We now look at 13 films that contain oxygen. Their band gap, ionisation energy and electron affinity, as given below, come from HISS calculations carried out in the unnamed plane-wave code. The crystal structures were not relaxed with the same method. That step had already been done with HSE06.

| crystal | crystal structure | film | band gap (eV) | ionisation energy (eV) | electron affinity (eV) |
|---|---|---|---|---|---|
| Li2O(311) | antifluorite | 18.0 Å | 4.589 | 5.7 | 1.08 |
| Ti3Pb2O8(110) | C2/m | 16.0 Å | 4.068 | 6.4 | 2.36 |
| Sr2SnO4(110) | Cmce | 7.8 Å | 4.781 | 6.5 | 1.74 |
| Pb3O4(100) | Pbam | 10.2 Å | 2.787 | 7.0 | 4.26 |
| MgSiO3(110) | Cmcm | 7.7 Å | 5.419 | 7.7 | 2.29 |
| TiZnO3(10-11) | R-3 | 4.2 Å | 5.514 | 7.8 | 2.28 |
| ZrO2(110) | P2_1/c | 3.6 Å | 6.200 | 8.1 | 1.92 |
| Ga2O3(100) | Pbcn | 14.7 Å | 5.106 | 8.1 | 3.03 |
| Ag2SeO4(001) | Fddd | 6.3 Å | 4.042 | 8.6 | 4.57 |
| Mg2V2O7(110) | C2/m | 15.1 Å | 5.110 | 9.2 | 4.13 |
| CoAs2O6(10-11) | P-31m | 12.1 Å | 5.086 | 9.4 | 4.31 |
| ZnMoO4(110) | P2/c | 7.2 Å | 4.721 | 9.7 | 5.00 |
| GeO2(101) | P4_12_12 | 8.2 Å | 6.293 | 10.5 | 4.25 |

Among these crystals, ZnMoO4(110) has the largest electron affinity, at 5.00 eV, and Li2O(311) the smallest electron affinity, at 1.08 eV. There is a general tendency for the ionisation energy to be higher in crystals whose electron affinity is larger. Compare Pb3O4(100) with ZrO2(110). Although the electron affinity of Pb3O4(100) (4.26 eV) is larger than that of ZrO2(110) (1.92 eV), the ionisation energy of Pb3O4(100) (7.0 eV) is lower than that of ZrO2(110) (8.1 eV). Although Pb3O4(100) and GeO2(101) share nearly the same electron affinity, 4.26 eV and 4.25 eV, they differ clearly in ionisation energy, which is 7.0 eV for Pb3O4(100) and 10.5 eV for GeO2(101).